# Listing of ionisation energy, minimum direct gap and electron affinity for films with (110) faces

The table lists ionisation energy, minimum direct gap and electron affinity for 10 films with (110) faces, calculated with HSE06@PBE in GPAW. Structure relaxation precedes these calculations and uses PBEsol.

```
crystal           crystal structure                     film  ionisation energy (eV)  minimum direct gap (eV)  electron affinity (eV)
KNaSe(110)             half-Heusler                    5.2 Å                   4.316                     2.81                    1.55
GaAlN2(110)                       –  10 Å, Al at the surface                   5.088                     2.54                    3.27
Be5Sn5As4P6(110)                  –  10 Å, As at the surface                   5.260                     1.04                    4.39
MgO(110)                  rock salt                    4.5 Å                   5.742                     2.89                    2.85
CsBr(110)                 CsCl type                   12.0 Å                   6.055                     5.05                    1.01
ZnCd2Te3(110)                Cmc2_1                    4.4 Å                   6.115                     3.20                    2.94
CdSe(110)               zinc blende                    8.6 Å                   6.253                     2.15                    4.10
GeSe2(110)                    I-42d                    8.2 Å                   6.668                     2.40                    4.30
BN(110)                 zinc blende                   14.0 Å                   7.598                     4.53                    3.62
ZnBeO2(110)                   I-42d                    9.0 Å                   7.820                     4.70                    3.24
```

The minimum direct gap ranges from 1.04 eV for Be5Sn5As4P6(110) to 5.05 eV for CsBr(110). Crystals with a larger minimum direct gap tend to have a smaller electron affinity. Compare BN(110) with KNaSe(110): the minimum direct gap of BN(110) is larger at 4.53 eV (against 2.81 eV), but its electron affinity of 3.62 eV is larger than the 1.55 eV of KNaSe(110). ZnBeO2(110) and MgO(110) likewise go against the tendency. The minimum direct gap of ZnBeO2(110) is larger (4.70 eV against 2.89 eV), while its electron affinity is larger (3.24 eV against 2.85 eV for MgO(110)).